**Results for sheets that contain tin: calculated energy above the bulk, ionisation energy and layer spacing**

The 12 sheets that contain tin considered here were each calculated with r2SCAN+D3(BJ), using VASP, and their energy above the bulk, ionisation energy and layer spacing are collected in the table.

| crystal | form | energy above the bulk (J/m²) | ionisation energy (eV) | layer spacing (Å) |
|---|---|---|---|---|
| SnPbI6 | 2 layers | 0.189 | 6.39 | 6.73 |
| Sn2SeS3 | 2 layers | 0.291 | 6.46 | 5.97 |
| BaSnF4 | 2 layers | 0.295 | 5.92 | 10.90 |
| HfSn2S6 | 2 layers | 0.307 | 6.93 | 5.98 |
| ZrPtSn2Se8 | 2 layers | 0.314 | 6.09 | 6.22 |
| Zr2PtSnS8 | 2 layers | 0.318 | 6.77 | 5.81 |
| ZrSnS4 | 3 layers | 0.319 | 6.90 | 5.92 |
| ZrSn3S8 | 2 layers | 0.320 | 6.96 | 5.96 |
| Pt2SnSe4S2 | 2 layers | 0.326 | 6.01 | 5.92 |
| SnF4 | 3 layers | 0.501 | 11.33 | 3.88 |
| SnO | 4 layers | 0.508 | 4.26 | 4.78 |
| SnH4N2F2 | 2 layers | 0.537 | 6.20 | 4.84 |

In the majority of cases, the crystals of higher energy above the bulk are those of smaller layer spacing. An exception is ZrPtSn2Se8. Its energy above the bulk (0.314 J/m²) is higher than that of Sn2SeS3 (0.291 J/m²), yet its layer spacing, 6.22 Å, is larger than the 5.97 Å of Sn2SeS3. A comparison of Sn2SeS3 and BaSnF4 shows that a nearly equal energy above the bulk (0.291 J/m², 0.295 J/m²) can go with a clearly different layer spacing (5.97 Å, 10.90 Å).